# Calculated change in volume per atom and distance to the site's neighbours of bromine-doped crystals

The change in volume per atom and distance to the site's neighbours shown here for 6 bromine-doped crystals are calculated values. SevenNet 0.13.0 was used, with SevenNet-0+D3(BJ) as the method.

| crystal | crystal structure | defect | change in volume (%) | mean distance to neighbours (Å) |
|---|---|---|---|---|
| HfNb3O6 | R-3 | Br-doped, cell of 40 atoms | 1.402 | 2.7025 |
| SbSeI | Pnma | Br-doped, cell of 24 atoms | -0.954 | 2.9478 |
| Ga2TeSe | P-6m2 | Br-doped, cell of 32 atoms | -0.745 | 2.6483 |
| Sn2SeS3 | P3m1 | Br-doped, cell of 24 atoms | 2.372 | 2.8264 |
| WMoSe2S2 | P3m1 | Br-doped, cell of 24 atoms | 0.662 | 2.6114 |
| BiTe | P-3m1 | Br-doped, cell of 36 atoms | 0.291 | 3.1299 |

Between change in volume per atom and distance to the site's neighbours, no clear connection can be made out for these crystals. The change in volume per atom of Br-doped Sn2SeS3, 2.372 %, is the largest value in the table. At the other end, -0.954 % is obtained for Br-doped SbSeI.